### Computed maximum zone-centre phonon frequency without LO shift, minimum optical phonon frequency and formation energy of crystals that contain strontium

MACE was used to compute the maximum zone-centre phonon frequency without LO shift, minimum optical phonon frequency and formation energy of 13 crystals that contain strontium with MACE-MPA-0. The table collects the results.

```
crystal      structure  max. phonon at Γ, no LO shift (cm⁻¹)  min. optical phonon at Γ (cm⁻¹)  formation energy (eV/atom)
Sr2SI2            Ibam                                   278                            -26.2                      -1.898
SrLi2Nb2Se7     I4/mmm                                   301                           -102.9                      -0.908
BaSrSn2S6        P-6m2                                   328                            -94.4                      -0.968
Sr2MgReS6        Fm-3m                                   418                            -99.9                      -0.971
BaSrAg4O4           C2                                   493                             30.9                      -1.240
SrCaPt2O6        P-6m2                                   611                           -178.4                      -1.512
Ba2SrPb3O9        Cmmm                                   630                           -127.7                      -1.810
SrZr2SnO6         Amm2                                   726                            -97.9                      -2.957
Sr2TiPbO6        Fm-3m                                   751                           -167.1                      -2.520
SrCd2IrO6        Fm-3m                                   767                           -236.5                      -1.089
BaSrZr2O6        Fm-3m                                   780                           -139.8                      -3.364
Sr2ZrHfO6         Amm2                                   783                             18.8                      -3.437
Sr7CaHf8O24      Pm-3m                                   836                           -175.7                      -3.508
```

In most cases, the crystal with the higher formation energy has the lower maximum zone-centre phonon frequency without LO shift. The tendency does not hold for SrCd2IrO6 and Sr2SI2. With -1.089 eV/atom against -1.898 eV/atom, SrCd2IrO6 has the higher formation energy, but with 767 cm⁻¹ against 278 cm⁻¹, its maximum zone-centre phonon frequency without LO shift is higher. The 3 crystals that contain zirconium have a mean formation energy of -3.253 eV/atom. The others average -1.642 eV/atom. At the top for formation energy stands SrLi2Nb2Se7, with -0.908 eV/atom. At the bottom stands Sr7CaHf8O24, with -3.508 eV/atom.

In the table, a negative phonon frequency stands for an imaginary one. An imaginary frequency means the structure is not stable in this form.